## The minimum direct gaps of crystals of space group Cm from calculation

Gathered in the table are 8 crystals of space group Cm, together with their minimum direct gaps as calculated with GPAW using r2SCAN. The structures had been optimised beforehand with PBE+D3(BJ), a different method from that of the present calculations. Unlike the other entries, the mean atomic mass is taken from the formula rather than from the calculations.

| crystal | minimum direct gap (eV) | mean atomic mass (u) |
|---|---|---|
| WMo2S6 | 1.00 | 63.12 |
| MoTeS | 1.11 | 85.20 |
| W2MoSeS5 | 1.16 | 78.10 |
| Sn4Se3S5 | 1.39 | 72.67 |
| W2Se3S | 1.46 | 106.11 |
| W4SeS7 | 1.60 | 86.56 |
| W2SeS3 | 1.68 | 90.47 |
| AlCuBr2Cl2 | 2.02 | 53.54 |

Across the table, the minimum direct gap and the mean atomic mass appear largely unrelated. Averaged over the 3 crystals that contain molybdenum, the minimum direct gap is 1.09 eV, while the other crystals average 1.63 eV.